For 14 crystals that contain nitrogen, the density, minimum direct gap and volume per atom below were calculated with PBE+D3(BJ) in CP2K.

```
crystal    structure  density (g/cm³)  minimum direct gap (eV)  volume per atom (Å³)
GaN        NiAs type            7.044                    1.402                   9.9
AlGaIn2N4        I-4            5.991                    0.956                  13.2
GaN         wurtzite            5.957                    1.745                  11.7
AlGaIn2N4        R3m            5.906                    0.280                  13.4
GaAlN2          R-3m            5.809                    2.732                   8.9
Ba2BrN          R-3m            5.263                    1.053                  29.1
BaSnNCl          R3m            5.083                    1.640                  25.0
LiSnNO        Pca2_1            4.919                    1.631                  13.1
SrSnNCl          R3m            4.688                    1.569                  22.7
Sr2BrN          R-3m            4.608                    1.929                  24.2
CaSnNCl          R3m            4.200                    1.766                  20.6
SiGeN2           R3m            4.059                    2.196                  13.2
Si3N4          I-43d            3.470                    4.322                   9.6
LiMgN           Pnma            2.435                    2.321                  10.3
```

The highest density belongs to GaN (NiAs type), the lowest to LiMgN. Minimum direct gap and density mostly move in opposite directions here. GaAlN2 runs against this: its minimum direct gap is larger than that of SrSnNCl (2.732 eV against 1.569 eV), but its density is higher (5.809 g/cm³ against 4.688 g/cm³). The density averages 6.141 g/cm³ over the 5 crystals that contain gallium and 4.303 g/cm³ over all others. In the series CaSnNCl 4.200 g/cm³, SrSnNCl 4.688 g/cm³, BaSnNCl 5.083 g/cm³, one element moves down its group, and the density rises at each step.